# Crystals that contain selenium: band gaps

For 13 crystals that contain selenium, the band gaps were calculated with HSE06 in VASP 6.6.1 and collected in the table below. The crystal structures had been relaxed with PBE+D3(BJ) before these calculations. Unlike the other columns, the mean atomic mass came directly from the formula of each crystal.

| crystal | mean atomic mass (u) | band gap (eV) |
|---|---|---|
| BiSbSe2I2 (P2_1/m) | 123.7 | 1.85 |
| In2Se3 (Pnma) | 93.3 | 1.67 |
| Hf2SeS3 (Cm) | 88.7 | 1.41 |
| W2SeS3 (Pmc2_1) | 90.5 | 1.38 |
| As2Se3 (Pnma) | 77.4 | 1.02 |
| In4Te2SeS (Cm) | 103.2 | 0.74 |
| ScAuSeS (P3m1) | 88.2 | 0.67 |
| Bi6Te4Se3S2 (Cm) | 137.7 | 0.55 |
| ZrHf3Te3Se5 (Pm) | 117.0 | 0.00 |
| PtMoTeSe3 (P3m1) | 109.3 | 0.00 |
| Nb2Mo2TeSe7 (Pm) | 88.2 | 0.00 |
| BiAsSe2 (P3m1) | 110.5 | 0.00 |
| TiSe2 (CdI2 type) | 68.6 | 0.00 |

Knowing the band gap of a crystal here gave no clear indication of its mean atomic mass. The 5 crystals that contain tellurium had a mean band gap of 0.26 eV, the others one of 1.00 eV.

Calculations of this kind do not show whether a crystal can be made, and some of the crystals here exist only on paper.